Calculated formation energies of crystals of four elements

The table below holds 8 crystals of four elements. Its columns give the formation energies. The values come from calculations with PBE in GPAW. The mean atomic mass follows from the formula, not from the calculations.

| crystal | structure | formation energy (eV/atom) | mean atomic mass (u) |
|---|---|---|---|
| Cs2SrPbCl6 | P4/mmm | -1.96 | 77.33 |
| VTl2CS | P-6m2 | 0.28 | 100.75 |
| In6IrSi2O8 | Fm-3m | -1.53 | 62.66 |
| KNaPd4O6 | R3m | -0.74 | 48.65 |
| GaCu2Ag3Pd2 | Pmmm | -0.15 | 91.66 |
| Na3Ta2NbO9 | P-3m1 | -2.58 | 44.52 |
| Sr2Zr2Se5S | Amm2 | -1.51 | 78.46 |
| Ba2NbPbO6 | P4/mmm | -2.32 | 67.08 |

The formation energy and the mean atomic mass tend to go together. A higher formation energy mostly comes with a higher mean atomic mass. Compare KNaPd4O6 with Cs2SrPbCl6. The formation energy of KNaPd4O6 is higher, -0.74 eV/atom against -1.96 eV/atom. But the mean atomic mass of KNaPd4O6 is lower, 48.65 u against 77.33 u.

The range of the formation energy runs from -2.58 eV/atom for Na3Ta2NbO9 to 0.28 eV/atom for VTl2CS. The mean formation energy is -1.79 eV/atom for the 4 crystals that contain oxygen. It is -0.83 eV/atom for the others.